### Computed values of formation energy and mean nearest-neighbour distance for crystals of space group I4/mmm

The following table contains formation energy and mean nearest-neighbour distance for 11 crystals of space group I4/mmm. The values were calculated with UPET at the PET-OMat-S level.

```
crystal   formation energy (eV/atom)  mean nearest-neighbour distance (Å)
Se3S5                          0.443                                2.668
CaLi2                          0.010                                3.132
PtGe2                         -0.008                                2.664
W2Mo                          -0.009                                2.751
HfGa2Co2                      -0.242                                2.446
LaNi2B2C                      -0.460                                1.900
LaGe2                         -0.467                                2.584
BaIr2B2                       -0.486                                2.404
SmMn2Si2                      -0.623                                2.512
LaRu2Ge2                      -0.667                                2.633
Hf4N3                         -1.593                                2.230
```

Of all entries, the mean nearest-neighbour distance is largest for CaLi2 (3.132 Å) and smallest for LaNi2B2C (1.900 Å). The formation energy is mostly higher where the mean nearest-neighbour distance is larger. Against this trend, the formation energy of LaRu2Ge2 (-0.667 eV/atom) is lower than that of LaNi2B2C (-0.460 eV/atom), even though the mean nearest-neighbour distance of LaRu2Ge2 (2.633 Å) is larger than that of LaNi2B2C (1.900 Å). For LaGe2 relative to HfGa2Co2, too, the tendency is not observed. With 2.584 Å against 2.446 Å, the mean nearest-neighbour distance of LaGe2 is larger, whereas its formation energy of -0.467 eV/atom is lower than the value of -0.242 eV/atom found for HfGa2Co2. A close match in the mean nearest-neighbour distance is found between Se3S5 and LaRu2Ge2 (2.668 Å and 2.633 Å). Their formation energies, 0.443 eV/atom and -0.667 eV/atom, are clearly apart.